**Table of density, band gap and volume per atom: crystals of space group I-4m2**

We calculated the density, band gap and volume per atom of 13 crystals of space group I-4m2 with PBEsol+D3, using SIESTA. The results are collected in the table. Mind that the mean atomic mass is not calculated here. It is fixed by the chemical formula.

```
crystal	density (g/cm³)	band gap (eV)	mean atomic mass (u)	volume per atom (Å³)
Al3As2P	3.28	1.4	43.63	22.09
Ga3P2N	4.67	0.2	47.52	16.89
Ga3In2N5	6.53	0.6	50.88	12.94
MgCd2S3	4.09	1.9	57.55	23.38
Ga3In2P5	4.45	1.2	59.37	22.16
Ga3As2N	5.60	0.0	62.17	18.43
GaIn2P3	4.62	0.9	65.38	23.52
Cd3SeS2	5.36	1.0	80.05	24.82
GaInSbP	5.20	0.0	84.32	26.92
Zn2HgSe2S	6.28	0.6	86.89	22.99
Cd2HgSe2S	6.41	0.2	102.57	26.57
Ga3In2Sb5	5.63	0.0	104.76	30.90
GaIn2Sb3	5.66	0.0	110.77	32.49
```

On the whole, a higher mean atomic mass goes together with a larger volume per atom in this table. One exception is Ga3In2N5. Its mean atomic mass is higher than that of Al3As2P (50.88 u against 43.63 u), and still its volume per atom, at 12.94 Å³, is smaller than that of Al3As2P, at 22.09 Å³. Ga3As2N and MgCd2S3 form a further exception. Of the two, Ga3As2N has the higher mean atomic mass, 62.17 u versus 57.55 u for MgCd2S3. Its volume per atom, however, is smaller: 18.43 Å³ for Ga3As2N and 23.38 Å³ for MgCd2S3. If we separate the 3 crystals that contain nitrogen from the rest, their mean volume per atom is 16.09 Å³, against 25.58 Å³ for the rest. No crystal in the table exceeds the volume per atom of GaIn2Sb3, which is 32.49 Å³, and none falls below that of Ga3In2N5, which is 12.94 Å³.